Films that contain cadmium: band gap and ionisation energy

The band gap and ionisation energy in this table came from HISS calculations run in the unnamed plane-wave code, one for each of the 9 films that contain cadmium. The structures we used had already been relaxed with HSE06, a different method from the one used here.

| crystal | crystal structure | film | band gap (eV) | ionisation energy (eV) |
|---|---|---|---|---|
| CdSn4Se5(100) | I4/m | 9.3 Å | 1.17 | 4.77 |
| Cd2SiSnP4(100) | I-4 | 11.5 Å | 1.71 | 5.59 |
| Mg2ZnCdSe4(100) | I-42m | 11.8 Å | 1.85 | 6.98 |
| Cd3Hg2SeS4(100) | I-4m2 | 8.3 Å | 2.12 | 6.40 |
| Mg2CdHgTe4(11-20) | P3m1 | 9.2 Å | 2.64 | 6.16 |
| Cd2SeS(110) | I-42d | 8.4 Å | 2.81 | 6.76 |
| CdSiN2(010) | Pna2_1 | 13.3 Å | 3.32 | 6.59 |
| Zn2Cd2SeS3(11-20) | R3m | 4.0 Å | 3.68 | 6.95 |
| Mg2CdSeS2(100) | Cmc2_1 | 12.3 Å | 4.02 | 7.17 |

As a tendency rather than a strict rule, the crystals with the larger band gaps also had the higher ionisation energies. One exception was CdSiN2(010) against Mg2ZnCdSe4(100). CdSiN2(010) had the larger band gap (3.32 eV against 1.85 eV), yet its ionisation energy was lower, 6.59 eV against 6.98 eV.